**Data brief: mean nearest-neighbour distance and density of states near the Fermi level of films with (001) faces**

For each of 7 films with (001) faces, the table gives the mean nearest-neighbour distance and density of states near the Fermi level as calculated with PBEsol in GPAW.

```
crystal          crystal structure                    film  mean nearest-neighbour distance (Å)  DOS within 0.2 eV of the Fermi level (states/eV per atom)
TiN(001)                 rock salt                  10.5 Å                                 2.06                                                      0.413
HfC(001)                 rock salt                   6.9 Å                                 2.26                                                      0.171
Pt4Si2GeSn(001)                  –  7 Å, Sn at the surface                                 2.43                                                      0.361
Ni2Mo(001)                    Immm                  11.4 Å                                 2.51                                                      1.046
GaPd2(001)                    Pnma                  11.7 Å                                 2.52                                                      0.409
HfMoSi(001)                   Pnma                   8.1 Å                                 2.56                                                      0.618
AgAu4(001)                    C2/m                   6.1 Å                                 2.80                                                      0.327
```

Of all the entries, AgAu4(001) has the largest mean nearest-neighbour distance, at 2.80 Å. The smallest mean nearest-neighbour distance, 2.06 Å, is found for TiN(001). The data show no evident relation between the mean nearest-neighbour distance and the density of states near the Fermi level. With mean nearest-neighbour distance values of 2.51 Å and 2.52 Å, Ni2Mo(001) and GaPd2(001) are nearly matched, while their density of states near the Fermi level values of 1.046 states/eV per atom and 0.409 states/eV per atom are not.